Table of maximum atomic spin moment and substitution energy for point defects in crystals that contain manganese

I ran PBE calculations in VASP 6.6.1 for 10 point defects in crystals that contain manganese. The table gives their maximum atomic spin moment and substitution energy.

| crystal | crystal structure | defect | max. spin moment of an atom (μB) | substitution energy (eV) |
|---|---|---|---|---|
| MnCd2S3 | P3m1 | P-doped, cell of 24 atoms | 4.272 | 1.754 |
| NbMnO4 | Cmmm | Ti-doped, cell of 24 atoms | 3.891 | −3.745 |
| MnIn2FeO6 | P-6m2 | Sn-doped, cell of 30 atoms | 3.864 | 0.241 |
| Mn2Ni3Pd3 | P-4m2 | Cu-doped, cell of 32 atoms | 3.757 | 0.637 |
| NaMnO2 | P2/c | Co-doped, cell of 32 atoms | 3.480 | 2.385 |
| KMn2As2 | I4/mmm | Co-doped, cell of 25 atoms | 3.167 | 0.116 |
| Mn2As | P4/nmm | Si-doped, cell of 24 atoms | 3.095 | −0.332 |
| MnO2 | P4_2nm | Fe-doped, cell of 36 atoms | 2.545 | 1.517 |
| CaMnSi | P4/nmm | Ga-doped, cell of 24 atoms | 2.292 | 0.774 |
| LuMnCoSi2 | I-4m2 | Y-doped, cell of 25 atoms | 1.875 | −0.061 |

Co-doped NaMnO2 has the highest substitution energy in the table, at 2.385 eV. Ti-doped NbMnO4 has the lowest, at −3.745 eV. Knowing the substitution energy of a crystal here tells you little about its maximum atomic spin moment. The defect energies refer to exchange of atoms with the pure elements. The defects themselves are neutral.